The table lists the ionisation energy, electron affinity and band gap of 17 films that contain silicon. All values were calculated with HSE06@PBE in GPAW. All calculations start from structures that had been relaxed with r2SCAN.

```
crystal	crystal structure	film	ionisation energy (eV)	electron affinity (eV)	band gap (eV)
Rb2SiF6(110)	Fm-3m	5.9 Å	9.8	1.16	8.63
SiO2(110)	rutile	11.9 Å	9.3	3.25	6.07
Si2N2O(110)	Cmc2_1	9.4 Å	7.6	2.47	5.17
SiC(10-10)	wurtzite	5.3 Å, H-capped	5.7	1.21	4.48
SiGeO4(010)	Cmmm	12.3 Å	9.1	4.75	4.37
MgSiN2(11-20)	R-3m	8.5 Å	5.5	1.89	3.65
SiGe(110)	zinc blende	3.9 Å, H-capped	5.4	2.50	2.86
SiGe2(101)	I4_1/amd	3.9 Å, H-capped	5.3	2.59	2.74
Si5Sn(11-20)	P3m1	6.0 Å, H-capped	5.2	3.09	2.10
SiGe3(11-20)	R3m	7.9 Å, H-capped	4.8	3.01	1.79
Si4GeSn(11-20)	P3m1	8.1 Å, H-capped	5.0	3.21	1.79
Si2Ge(010)	Imm2	11.7 Å, H-capped	4.9	3.30	1.55
Si3Ge(11-20)	R3m	11.6 Å, H-capped	4.9	3.35	1.55
Mg2Si(111)	antifluorite	3.7 Å	3.9	2.57	1.31
Si2SnN4(010)	P2_1/m	7.6 Å	6.4	5.28	1.13
BeSiAs2(110)	I-42d	11.3 Å	5.5	4.45	1.08
Si3Sn(010)	Fmm2	19.3 Å, H-capped	4.6	3.68	0.91
```

Where the band gap is larger, the ionisation energy is usually higher as well. The trend does not hold for Si5Sn(11-20) relative to Si2SnN4(010). The band gap is larger for Si5Sn(11-20) (2.10 eV) than for Si2SnN4(010) (1.13 eV). The ionisation energy of Si5Sn(11-20) (5.2 eV) is nonetheless lower than that of Si2SnN4(010) (6.4 eV). The band gap ranges from 0.91 eV for Si3Sn(010) to 8.63 eV for Rb2SiF6(110). The mean band gap is 5.20 eV over the 3 crystals that contain oxygen. Over all other crystals it is 2.54 eV.